Calculations with PET-OMat-S in UPET provided the formation energy and mean nearest-neighbour distance of 9 crystals that contain lithium, which are presented in the following table.

| crystal | formation energy (eV/atom) | mean nearest-neighbour distance (Å) |
|---|---|---|
| Li2TiCu2S4 (I-42m) | -0.9201 | 2.327 |
| Li2CrCoP2 (P-4m2) | -0.6157 | 2.391 |
| BaSrLi2H6 (P4/mmm) | -0.5238 | 2.095 |
| Na3LiGe8N12 (Cm) | -0.2859 | 1.917 |
| Li2Ga (P-62m) | -0.2372 | 2.667 |
| LiCu2Ge (Heusler) | -0.1950 | 2.551 |
| CsLi2CuS2 (P-6m2) | -0.1448 | 2.901 |
| LiMg2Ge (F-43m) | -0.1286 | 2.915 |
| LiMg14Zr (Amm2) | 0.0316 | 3.107 |

The highest formation energy in the table belongs to LiMg14Zr, with 0.0316 eV/atom. At the other end of the range lies Li2TiCu2S4, with -0.9201 eV/atom. For most pairs of crystals in the table, the one with the higher formation energy also has the larger mean nearest-neighbour distance. Na3LiGe8N12 and Li2TiCu2S4 go against this tendency. Na3LiGe8N12 has the higher formation energy of the two (-0.2859 eV/atom against -0.9201 eV/atom). Yet its mean nearest-neighbour distance is smaller: 1.917 Å against 2.327 Å.